Here you'll find 6 point defects in crystals that contain indium. For each, the maximum atomic spin moment and gap between filled and empty levels were calculated with r2SCAN+rVV10 in VASP 6.6.1. All geometries were relaxed with PBEsol first, and the values here were calculated on those.

| crystal | crystal structure | defect | max. spin moment of an atom (μB) | gap between filled and empty levels (eV) |
|---|---|---|---|---|
| Sr2In2O5 | Ima2 | 10% P | 0.3 | 0.657 |
| Al2InP3 | Imm2 | P vacancy (next to 3 Al and 1 In), cell of 29 atoms | 0.1 | 0.271 |
| AlGa2InO6 | R3 | In vacancy, cell of 39 atoms | 0.5 | 0.171 |
| ScGaIn2N4 | P3m1 | Cd-doped, cell of 32 atoms | 0.2 | 0.000 |
| ScInN2 | R-3m | Pb-doped, −2% biaxial strain in the (0001) plane, cell of 28 atoms | 0.2 | 0.000 |
| AlInCdO4 | R3m | In vacancy, cell of 27 atoms | 0.4 | 0.000 |

For this set, the maximum atomic spin moment and the gap between filled and empty levels look largely unrelated.